For 11 crystals that contain tin, we worked out the density, mean nearest-neighbour distance, maximum zone-centre phonon frequency without LO shift and minimum optical phonon frequency. The method was SevenNet-l3i5, and the program was SevenNet. The table shows the values.

\begin{tabular}{lrrrrr}
\hline
crystal & structure & density (g/cm³) & mean nearest-neighbour distance (Å) & max. phonon at Γ, no LO shift (cm⁻¹) & min. optical phonon at Γ (cm⁻¹) \\
\hline
Ca6SiSnO2 & P4/mmm & 3.2 & 2.587 & 305.8 & 54.42 \\
SiGeSn & Cm & 4.7 & 2.495 & 351.1 & 63.53 \\
HfSn3S8 & I-42m & 4.9 & 2.518 & 360.4 & -32.09 \\
SiGe2Sn3N8 & Pm & 5.3 & 1.901 & 824.4 & 64.80 \\
Sr3Ti2SnO9 & P4/mmm & 5.4 & 2.141 & 760.5 & -178.38 \\
Zn2CdSnO4 & C2/m & 6.8 & 2.169 & 443.5 & -155.13 \\
Al2SnPbO6 & I-42m & 7.3 & 2.014 & 706.9 & -207.80 \\
Zr2SnPb3O9 & Amm2 & 7.9 & 2.131 & 710.8 & -62.61 \\
HfSnPb2O6 & Pmm2 & 9.3 & 2.158 & 688.8 & -55.15 \\
Cu3Pd3Sn2 & R-3m & 9.8 & 2.660 & 204.3 & 33.23 \\
ThCo2Sn2 & P4/nmm & 9.8 & 2.660 & 255.9 & -44.76 \\
\hline
\end{tabular}

In most cases, a higher maximum zone-centre phonon frequency without LO shift goes with a smaller mean nearest-neighbour distance. There may be exceptions. The trend does not hold for Sr3Ti2SnO9 and Al2SnPbO6. Sr3Ti2SnO9 has a maximum zone-centre phonon frequency without LO shift of 760.5 cm⁻¹ and Al2SnPbO6 one of 706.9 cm⁻¹. Still, the mean nearest-neighbour distance of Sr3Ti2SnO9 is larger: 2.141 Å against 2.014 Å. Some frequencies in the table are negative. These are imaginary frequencies. They show that the structure is not stable in this form.